# Table of density, formation energy, density of states near the Fermi level and band gap for crystals of space group Cm

Here are 12 crystals of space group Cm. For each one we give the density, formation energy, density of states near the Fermi level and band gap, calculated with rev-vdW-DF2 in VASP.

```
crystal     density (g/cm³)  formation energy (eV/atom)  DOS within 0.2 eV of the Fermi level (states/eV per atom)  band gap (eV)
AlCo                    6.0                     -0.3909                                                       0.85           0.00
Fe2AsPSe6               5.6                     -0.1600                                                       0.72           0.00
TaWTe2S2                8.6                     -0.5878                                                       0.70           0.00
CoMoSe2S2               5.7                     -0.4772                                                       0.69           0.00
Hf2WTe3S3               7.9                     -0.8843                                                       0.55           0.00
NbWTe4                  8.4                     -0.2419                                                       0.54           0.00
Mn3GeO4                 5.4                     -1.2447                                                       0.47           0.00
Te3CO                   6.1                      0.4243                                                       0.31           0.00
ZrSnSe2S2               4.9                     -0.9167                                                       0.24           0.00
Pb3C5                   7.6                      1.3059                                                       0.22           0.00
Cd2Si2P3I3              5.0                     -0.1632                                                       0.22           0.00
GaSbTeSe2               6.0                     -0.2629                                                       0.18           0.00
```

There is no clear link between the density of states near the Fermi level and the formation energy here.